For 13 films with (100) faces I computed the mean nearest-neighbour distance and surface energy using MACE-MPA-0 as implemented in MACE. The values are collected below.

```
crystal        crystal structure    film  mean nearest-neighbour distance (Å)  surface energy (J/m²)
Ta8Pd(100)                I4/mmm   9.6 Å                                 2.79                   2.78
Ni3Sn(100)                  Pmmn   8.5 Å                                 2.57                   1.54
TiVO4(100)                Pmn2_1   4.4 Å                                 1.79                   1.32
HfO2(100)                 rutile  12.0 Å                                 2.04                   1.12
PdPtGe2(100)              Pmn2_1   5.5 Å                                 2.50                   1.07
ZrGeTe(100)               P4/nmm   9.6 Å                                 2.83                   1.06
SrLaGaO4(100)               I4mm   9.6 Å                                 2.10                   1.04
ZrHf3O8(100)                Cmmm  10.3 Å                                 2.03                   0.98
LaMnSi(100)               P4/nmm   6.0 Å                                 2.51                   0.93
La2InNi2(100)             P4/mbm   3.8 Å                                 2.56                   0.85
MgCu2O3(100)                Pmmn   8.1 Å                                 1.91                   0.79
Li3Mg2(100)                 C2/m  21.6 Å                                 2.94                   0.70
In5AsP4(100)               I-4m2   8.5 Å                                 2.55                   0.53
```

As far as I can tell, the mean nearest-neighbour distance and the surface energy vary independently in this table. The surface energy ranges from 0.53 J/m² for In5AsP4(100) to 2.78 J/m² for Ta8Pd(100). Ta8Pd(100) and ZrGeTe(100) have nearly the same mean nearest-neighbour distance (2.79 Å and 2.83 Å), but clearly different values of surface energy: 2.78 J/m² and 1.06 J/m².